Results for phosphorus vacancies: maximum shift of a host atom, defect formation energy and outward shift of the neighbours

For 10 phosphorus vacancies, the maximum shift of a host atom, defect formation energy and outward shift of the neighbours were calculated in UPET with PET-OMat-S, and the table collects the results.

```
crystal     crystal structure                                                                defect  max. shift of a host atom (Å)  defect formation energy (eV)  mean outward shift of neighbours (Å)
TaNb2P3                 P-6m2                            P vacancy (next to 6 Nb), cell of 23 atoms                           0.05                           4.2                                  0.02
Ta2Nb4AsP5                 Cm                             P vacancy (site 2 of 5), cell of 35 atoms                           0.05                           4.1                                  0.01
Nb2AsP                   Imm2                                           P vacancy, cell of 35 atoms                           0.07                           4.1                                  0.02
Al2AsP                    R3m                                           P vacancy, cell of 51 atoms                           0.44                           3.9                                 −0.08
Co2P                   I4/mmm  P vacancy, +1.5% biaxial strain in the (001) plane, cell of 23 atoms                           0.04                           3.9                                 −0.04
Ta2WMoP4                   Cm              P vacancy (next to 1 Mo, 2 Ta and 3 W), cell of 23 atoms                           0.09                           3.4                                  0.01
MgSiP2                  I-42d                                           P vacancy, cell of 31 atoms                           0.35                           2.7                                 −0.21
Ga4P3N                  P-4m2                             P vacancy (site 1 of 2), cell of 31 atoms                           0.15                           2.7                                 −0.15
AlP                      Imm2    P vacancy, −1% biaxial strain in the (110) plane, cell of 31 atoms                           0.22                           2.4                                 −0.13
Ga3In3AsP5               P3m1                             P vacancy (site 4 of 5), cell of 35 atoms                           0.31                           2.0                                 −0.21
```

For the crystals that contain niobium, 3 in all, the mean outward shift of the neighbours came to 0.02 Å. The others averaged −0.12 Å. Crystals with a higher defect formation energy mostly had a larger outward shift of the neighbours as well. One exception was the P vacancy in Al2AsP: its defect formation energy was higher than that of the P vacancy in Ta2WMoP4 (3.9 eV against 3.4 eV), yet its outward shift of the neighbours was smaller (−0.08 Å against 0.01 Å). All defects were treated as neutral, with energies referred to exchange of atoms with the pure elements.